# Elastic constant C11, elastic constant C44 and Young's modulus for a set of crystals of two elements

The following values of the elastic constant C11, elastic constant C44 and Young's modulus refer to 10 crystals of two elements and were obtained from HSE06 calculations performed with the unnamed code.

```
crystal,structure,C11 (GPa),C44 (GPa),Young's modulus (GPa)
PtSb,NiAs type,181,22.8,84
PdSn2,fluorite,124,23.4,66
LaS,rock salt,212,23.7,110
CoGe2,fluorite,188,25.5,80
CeS,rock salt,267,28.1,137
ThBi,CsCl type,116,31.4,79
NbMo,CsCl type,408,37.6,175
Al2Co,antifluorite,209,47.3,138
CeO2,fluorite,402,56.0,220
CoSi2,fluorite,268,92.2,192
```

Of all entries, the elastic constant C44 is highest for CoSi2 and lowest for PtSb, the values being 92.2 GPa and 22.8 GPa respectively. In general, a higher Young's modulus goes together with a higher elastic constant C44 in this set, although the relation is not strict. The tendency does not hold for LaS and ThBi. With a Young's modulus of 110 GPa, LaS exceeds ThBi (79 GPa) in this respect, but its elastic constant C44 of 23.7 GPa is lower than that of ThBi, which is 31.4 GPa. The 3 crystals that contain cobalt have a mean elastic constant C44 of 55.0 GPa, against 31.9 GPa for the remaining entries.